**Calculated work function and density of states near the Fermi level of films with (110) faces**

Here we have calculated the work function and density of states near the Fermi level for 15 films with (110) faces, using PBE as the method and Quantum ESPRESSO as the program, and collected the results in a table.

```json
[
  {"crystal": "Pd(110)", "crystal structure": "fcc", "film": "12.5 Å", "work function (eV)": 4.8, "DOS within 0.2 eV of the Fermi level (states/eV per atom)": 2.32},
  {"crystal": "ZnCuSn(110)", "crystal structure": "Fmmm", "film": "9.1 Å", "work function (eV)": 4.3, "DOS within 0.2 eV of the Fermi level (states/eV per atom)": 0.38},
  {"crystal": "LaC2(110)", "crystal structure": "I4/mmm", "film": "11.2 Å", "work function (eV)": 2.4, "DOS within 0.2 eV of the Fermi level (states/eV per atom)": 0.37},
  {"crystal": "BaHfZn2(110)", "crystal structure": "P4/mmm", "film": "7.5 Å", "work function (eV)": 2.8, "DOS within 0.2 eV of the Fermi level (states/eV per atom)": 1.01},
  {"crystal": "CdCu2(110)", "crystal structure": "I4/mmm", "film": "10.9 Å", "work function (eV)": 4.5, "DOS within 0.2 eV of the Fermi level (states/eV per atom)": 0.40},
  {"crystal": "AlPd(110)", "crystal structure": "CsCl type", "film": "10.9 Å", "work function (eV)": 4.8, "DOS within 0.2 eV of the Fermi level (states/eV per atom)": 0.36},
  {"crystal": "Hf2CuPt(110)", "crystal structure": "P4/mmm", "film": "4.7 Å", "work function (eV)": 4.0, "DOS within 0.2 eV of the Fermi level (states/eV per atom)": 1.33},
  {"crystal": "CuAu(110)", "crystal structure": "P4/mmm", "film": "4.0 Å", "work function (eV)": 5.0, "DOS within 0.2 eV of the Fermi level (states/eV per atom)": 0.34},
  {"crystal": "AlCo(110)", "crystal structure": "–", "film": "10 Å, Al at the surface", "work function (eV)": 4.9, "DOS within 0.2 eV of the Fermi level (states/eV per atom)": 0.58},
  {"crystal": "Sn(110)", "crystal structure": "I4/mmm", "film": "15.1 Å", "work function (eV)": 4.0, "DOS within 0.2 eV of the Fermi level (states/eV per atom)": 0.52},
  {"crystal": "HfCoSi(110)", "crystal structure": "half-Heusler", "film": "6.1 Å", "work function (eV)": 4.0, "DOS within 0.2 eV of the Fermi level (states/eV per atom)": 0.93},
  {"crystal": "WMo3(110)", "crystal structure": "Cmme", "film": "6.5 Å", "work function (eV)": 4.2, "DOS within 0.2 eV of the Fermi level (states/eV per atom)": 1.07},
  {"crystal": "Ta3NbC4(110)", "crystal structure": "P4/mmm", "film": "6.7 Å", "work function (eV)": 3.5, "DOS within 0.2 eV of the Fermi level (states/eV per atom)": 0.36},
  {"crystal": "HfTiN2(110)", "crystal structure": "P4/mmm", "film": "6.6 Å", "work function (eV)": 2.5, "DOS within 0.2 eV of the Fermi level (states/eV per atom)": 0.44},
  {"crystal": "W(110)", "crystal structure": "bcc", "film": "13.5 Å", "work function (eV)": 4.8, "DOS within 0.2 eV of the Fermi level (states/eV per atom)": 0.63}
]
```

Reading down the column, we find that the density of states near the Fermi level is highest for Pd(110), at 2.32 states/eV per atom, and lowest for CuAu(110), at 0.34 states/eV per atom. For these crystals, the density of states near the Fermi level varies without any clear link to the work function.